Calculations with r2SCAN in the unnamed plane-wave code gave the minimum direct gap and formation energy shown here for 15 crystals that contain aluminium.

| crystal | minimum direct gap (eV) | formation energy (eV/atom) |
|---|---|---|
| AlIn3Sb4 (P-43m) | 0.517 | −0.24 |
| Al2In2BiP3 (Amm2) | 0.439 | −0.32 |
| AlIn2BN4 (Cm) | 1.028 | −0.36 |
| Al5Sb3P2 (R3m) | 0.770 | −0.37 |
| AlIn2SbAs2 (Cm) | 0.485 | −0.37 |
| BeAl2SiAs4 (I-42m) | 1.509 | −0.44 |
| AlGaIn2P4 (P-4m2) | 1.744 | −0.48 |
| Zn2AlAgSe4 (I-42m) | 1.661 | −0.78 |
| GaAlN2 (R-3m) | 3.582 | −0.80 |
| AlGa4N5 (R3m) | 2.505 | −0.84 |
| ScAl2Ga3N6 (P3m1) | 3.117 | −1.13 |
| Sc3AlN4 (R-3m) | 1.916 | −1.95 |
| BaTa2Al2Pb3O12 (I4mm) | 2.097 | −2.64 |
| LuAlIn2O6 (R3) | 3.251 | −2.64 |
| NbAlO4 (P2_1) | 3.167 | −2.99 |

Of all entries, AlIn3Sb4 has the highest formation energy, −0.24 eV/atom, and NbAlO4 the lowest formation energy, −2.99 eV/atom. Crystals with a larger minimum direct gap tend to have a lower formation energy. Against the trend, GaAlN2, although its minimum direct gap (3.582 eV) is larger than that of BaTa2Al2Pb3O12 (2.097 eV), has a formation energy of −0.80 eV/atom, which is higher than the −2.64 eV/atom of BaTa2Al2Pb3O12. ScAl2Ga3N6 and NbAlO4 have nearly the same minimum direct gap (3.117 eV and 3.167 eV), but their formation energy differs clearly: −1.13 eV/atom and −2.99 eV/atom. Among the 3 crystals that contain oxygen, the formation energy averages −2.76 eV/atom. The other crystals average −0.67 eV/atom.